### Films that contain antimony: minimum direct gap, ionisation energy and electron affinity

The table below lists minimum direct gap, ionisation energy and electron affinity for 7 films that contain antimony, all calculated with PBE+D3(BJ) in VASP. Relaxed structures served as input, obtained beforehand with r2SCAN.

| crystal | crystal structure | film | minimum direct gap (eV) | ionisation energy (eV) | electron affinity (eV) |
|---|---|---|---|---|---|
| Al5SbAs3P(11-20) | R3m | 4.0 Å | 1.978 | 5.612 | 3.670 |
| Al4Sb3As(11-20) | R3m | 4.3 Å | 1.710 | 5.277 | 3.679 |
| In5Sb2P3(11-20) | R3m | 4.3 Å | 1.649 | 5.114 | 3.635 |
| Al4GaSb5(11-20) | R3m | 8.7 Å | 1.167 | 4.799 | 4.044 |
| AlInSbP(11-20) | R3m | 10.8 Å | 0.847 | 4.989 | 4.142 |
| AlGa2InSb4(11-20) | R3m | 11.0 Å | 0.604 | 4.591 | 4.002 |
| AlGa2Sb2As(100) | Imm2 | 8.6 Å | 0.507 | 4.642 | 4.135 |

In this set the ionisation energy is highest for Al5SbAs3P(11-20) (5.612 eV) and lowest for AlGa2InSb4(11-20) (4.591 eV). In most cases, a crystal whose ionisation energy is higher also has a larger minimum direct gap. AlInSbP(11-20) runs against this tendency: its ionisation energy of 4.989 eV is higher than that of Al4GaSb5(11-20) (4.799 eV), yet its minimum direct gap, 0.847 eV, is smaller than the 1.167 eV of Al4GaSb5(11-20). A mean ionisation energy of 4.677 eV holds for the 3 crystals that contain gallium. For the remaining crystals it is 5.248 eV.